### Computed values of density, volume per atom and minimum direct gap for crystals of space group R3m

Listed here are 11 crystals of space group R3m together with their density, volume per atom and minimum direct gap, each value having been calculated at the LDA level in SIESTA.

| crystal | density (g/cm³) | volume per atom (Å³) | minimum direct gap (eV) |
|---|---|---|---|
| Mg2Zn3TeS4 | 3.85 | 21.6 | 0.20 |
| Zn3Cd2Se2S3 | 5.04 | 22.2 | 1.33 |
| Zn5TeSe2S2 | 5.12 | 21.9 | 0.35 |
| Zn8Se5S3 | 5.15 | 20.4 | 1.50 |
| Zr2BrN2Cl | 5.22 | 17.3 | 2.01 |
| MgZn3Cd3Se7 | 5.28 | 24.9 | 0.88 |
| ZnSe | 5.39 | 22.2 | 1.38 |
| Ge2TeS | 5.60 | 22.6 | 0.34 |
| GeBiSbS4 | 5.61 | 22.5 | 0.15 |
| CdHgS2 | 6.40 | 24.5 | 0.23 |
| MgHg2PbTe4 | 6.58 | 36.1 | 0.53 |

The extremes of the volume per atom in this set are MgHg2PbTe4, at 36.1 Å³, and Zr2BrN2Cl, at 17.3 Å³, the former being the largest and the latter the smallest. As a rule, those crystals whose volume per atom is larger also have a density that is higher. Not every pair follows the trend. Zn3Cd2Se2S3, whose volume per atom is larger than that of Zr2BrN2Cl (22.2 Å³ versus 17.3 Å³), has a density of 5.04 g/cm³, which is lower than the 5.22 g/cm³ found for Zr2BrN2Cl. The density of a crystal equals its mean atomic mass over its volume per atom, and when these are given in u and Å³, multiplying by 1.6605 converts the result to g/cm³. Averaged over the 3 crystals that contain magnesium, the volume per atom is 27.5 Å³. For the remaining crystals the average is 21.7 Å³. For Mg2Zn3TeS4 the volume per atom is 21.6 Å³ and for Zn5TeSe2S2 it is 21.9 Å³, nearly the same value, but the density is 3.85 g/cm³ for the former and 5.12 g/cm³ for the latter. Volumes calculated with LDA tend to be slightly smaller than measured ones, so the densities are slightly too high.